In this experiment the Poisson's ratio, minimum optical phonon frequency, density and elastic constant C44 of 10 crystals that contain thallium were computed with PET-OMAD-S, and UPET 0.3.1 was used for all runs. The table collects the results.

| crystal | structure | Poisson's ratio | min. optical phonon at Γ (cm⁻¹) | density (g/cm³) | C44 (GPa) |
|---|---|---|---|---|---|
| Sr2InTlCd4 | R-3m | 0.3843 | 35.4 | 7.62 | 7.9 |
| InTlSeS | P4/mmm | 0.3781 | 33.7 | 7.43 | 14.4 |
| InTlPt | half-Heusler | 0.3989 | 108.0 | 12.64 | 18.6 |
| CaTl2Sn | P4/mmm | 0.3269 | 50.5 | 8.88 | 18.9 |
| TlAgSe2 | I-42d | 0.3660 | 32.5 | 6.88 | 20.8 |
| YTlTe2 | R-3m | 0.2594 | 45.0 | 6.92 | 27.9 |
| Li2TlCd | F-43m | 0.3116 | 109.1 | 7.18 | 36.6 |
| Ga3InTl2P6 | P-4m2 | 0.2960 | 35.4 | 5.49 | 42.3 |
| LuTlCu2 | Heusler | 0.3459 | 104.3 | 12.13 | 43.0 |
| HfTlIrRu | F-43m | 0.3143 | 136.3 | 16.74 | 113.0 |

As a rule, where the density is higher, the minimum optical phonon frequency is higher too. The density of CaTl2Sn is higher than that of Li2TlCd, 8.88 g/cm³ compared with 7.18 g/cm³, and still its minimum optical phonon frequency is lower: 50.5 cm⁻¹ for CaTl2Sn, 109.1 cm⁻¹ for Li2TlCd. In the minimum optical phonon frequency column, the top value is found for HfTlIrRu and the bottom value for TlAgSe2, 136.3 cm⁻¹ and 32.5 cm⁻¹ respectively.